**Sheets that contain tin and their electron affinity, minimum direct gap and ionisation energy**

Each row of the table is one of 6 sheets that contain tin. The columns give the electron affinity, minimum direct gap and ionisation energy. These are results of LDA calculations in PySCF. Structure relaxation was done separately, with rVV10.

| crystal | form | electron affinity (eV) | minimum direct gap (eV) | ionisation energy (eV) |
|---|---|---|---|---|
| GeSnI2Br2 | 3 layers | 4.76 | 1.8 | 6.4 |
| SnS | 3 layers | 3.83 | 1.3 | 4.9 |
| GeSnBi4S8 | single layer | 5.77 | 1.0 | 6.4 |
| PtSnSe4 | 2 layers | 4.90 | 0.9 | 5.5 |
| SnBiSbTe4 | 2 layers | 4.72 | 0.4 | 5.2 |
| SnSb2Te4 | 2 layers | 3.90 | 0.3 | 4.2 |

The electron affinity and the ionisation energy tend to rise together. There may be exceptions. Compare PtSnSe4 with GeSnI2Br2. PtSnSe4 has an electron affinity of 4.90 eV, GeSnI2Br2 one of 4.76 eV. Still, PtSnSe4 has a lower ionisation energy, with 5.5 eV against 6.4 eV.